Point defects in crystals that contain zinc: distance to the site's neighbours and change in volume per atom

Here we compare 15 point defects in crystals that contain zinc. We calculate their distance to the site's neighbours and change in volume per atom with r2SCAN, using VASP 6.6.1.

\begin{tabular}{lrrrr}
\hline
crystal & crystal structure & defect & mean distance to neighbours (Å) & change in volume (\%) \\
\hline
Zn3Pt3Sn2 & Pmm2 & 8.33\% Al & 2.895 & 0.42 \\
Zn4HgTe5 & I-4 & Cd-doped, cell of 40 atoms & 2.822 & 0.00 \\
ZnCdHgTe3 & P3m1 & Ga-doped, cell of 24 atoms & 2.744 & -0.16 \\
MgZnCd2S4 & Pm & 6.25\% Cl & 2.678 & 1.71 \\
Zn2GaCuS4 & I-42m & 25\% Br & 2.662 & 11.11 \\
Cu2ZnSnS4 & I-42m & Bi-doped, cell of 32 atoms & 2.631 & 1.54 \\
ZnAlAsSe & R3m & Sb-doped, cell of 28 atoms & 2.579 & 1.65 \\
Zn3CdSeS3 & R3m & 8.33\% Au & 2.505 & 0.62 \\
ZnCu2GeS4 & Pmn2\_1 & In-doped, cell of 32 atoms & 2.449 & 1.74 \\
Mg2ZnHgO4 & Pmmm & 25\% Sb, +1\% biaxial strain in the (100) plane & 2.397 & 6.00 \\
Zn6TeSe3S2 & P3m1 & P-doped, cell of 36 atoms & 2.296 & -0.89 \\
Zn3BeS4 & P3m1 & P-doped, cell of 32 atoms & 2.243 & 0.09 \\
ZnCuO2 & P3m1 & 25\% Bi & 2.230 & 7.42 \\
MgZn4CdO6 & P3m1 & 6.25\% Mn & 2.046 & 0.50 \\
Zn2CdO3 & R3 & 4.17\% N & 1.978 & -0.17 \\
\hline
\end{tabular}

Across the table, the distance to the site's neighbours and the change in volume per atom vary without a clear pattern between them. For MgZnCd2S4 with 6.25% Cl and Zn2GaCuS4 with 25% Br, the distance to the site's neighbours is almost equal at 2.678 Å and 2.662 Å, whereas the change in volume per atom comes to 1.71 % and 11.11 %. The mean change in volume per atom comes to 5.45 % for the 4 crystals that contain copper, against 0.89 % for the rest.